The table lists the minimum direct gaps of 6 crystals that contain indium, calculated with PBE+D2 in Quantum ESPRESSO. Before these calculations, the crystal structures had been relaxed with rev-vdW-DF2. The mean atomic mass is not a calculated result but follows from the formula.

| crystal | structure | mean atomic mass (u) | minimum direct gap (eV) |
|---|---|---|---|
| InB2N3 | R-3c | 30 | 2.2 |
| InBN2 | P-62m | 38 | 1.3 |
| InB7N8 | Amm2 | 19 | 1.0 |
| In2PI | P-6m2 | 97 | 0.8 |
| In2PCl | P-6m2 | 74 | 0.6 |
| AlInTeSe | P3m1 | 87 | 0.4 |

Of all entries, InB2N3 has the largest minimum direct gap (2.2 eV) and AlInTeSe the smallest minimum direct gap (0.4 eV). A higher mean atomic mass tends to go with a smaller minimum direct gap. Not all crystals follow this. InB2N3 has a higher mean atomic mass than InB7N8 (30 u against 19 u) but a larger minimum direct gap (2.2 eV against 1.0 eV). Mean minimum direct gap: 1.5 eV for the 3 crystals that contain boron, 0.6 eV for the others.